Calculations with PBE in the unnamed code were carried out for 7 tin-doped crystals. The table gives the resulting distance to the site's neighbours, change in volume per atom and maximum gap near the Fermi level.

\begin{tabular}{lrrrrr}
\hline
crystal & crystal structure & defect & mean distance to neighbours (Å) & change in volume (\%) & max. gap near the Fermi level (eV) \\
\hline
AlIn5As2P4 & Cm & Sn-doped, cell of 36 atoms & 2.647 & 0.926 & 0.3 \\
MgZnO2 & P3m1 & Sn-doped, cell of 48 atoms & 2.273 & 2.088 & 0.6 \\
Ti4Bi2O11 & C2/m & Sn-doped, cell of 34 atoms & 2.267 & 0.161 & 0.8 \\
YSc3Al2N6 & C2 & Sn-doped, cell of 36 atoms & 2.259 & 0.940 & 0.9 \\
ScAl3C3 & P6\_3/mmc & Sn-doped, cell of 56 atoms & 2.183 & 1.082 & 0.4 \\
LaYAl2O6 & R32 & Sn-doped, cell of 40 atoms & 2.165 & 4.549 & 3.0 \\
Sr3As2O8 & R-3m & Sn-doped, cell of 26 atoms & 1.949 & 3.216 & 3.1 \\
\hline
\end{tabular}

A larger maximum gap near the Fermi level generally goes together with a smaller distance to the site's neighbours in this table. Sn-doped Ti4Bi2O11 and Sn-doped ScAl3C3 run against this tendency. Sn-doped Ti4Bi2O11 has the larger maximum gap near the Fermi level of the two (0.8 eV against 0.4 eV), yet its distance to the site's neighbours is larger (2.267 Å against 2.183 Å).

Of the crystals in the table, 4 contain oxygen. Their mean distance to the site's neighbours is 2.163 Å, while that of the other crystals is 2.363 Å. Sn-doped AlIn5As2P4 shows the largest distance to the site's neighbours, 2.647 Å, whereas Sn-doped Sr3As2O8 shows the smallest, 1.949 Å.